**Bulk modulus and longitudinal speed of sound of crystals of space group Pnma**

The table below lists the bulk modulus and longitudinal speed of sound of 13 crystals of space group Pnma, all calculated with PET-OMat-S in UPET 0.3.1.

```
crystal  bulk modulus (GPa)  longitudinal speed of sound (km/s)
NiReP                 253.3                               5.573
MnCoB                 210.1                               7.390
HfTaSi                168.9                               4.860
NiGe                  133.0                               5.011
NiAgP                 125.5                               4.331
SrMgO2                 99.1                               6.490
ThP2                   98.1                               4.915
CuPSe                  70.0                               4.687
CaCuBi                 48.0                               3.317
ZnAsS                  41.5                               3.999
NaAgSe                 39.9                               3.423
ZnSbS                  31.3                               3.164
ZnBiS                  23.9                               2.420
```

As a rule, though with exceptions, the bulk modulus is higher where the longitudinal speed of sound is higher. This does not hold for SrMgO2 and HfTaSi, though: the longitudinal speed of sound of SrMgO2 is higher (6.490 km/s compared with 4.860 km/s), yet its bulk modulus is lower than that of HfTaSi (99.1 GPa compared with 168.9 GPa).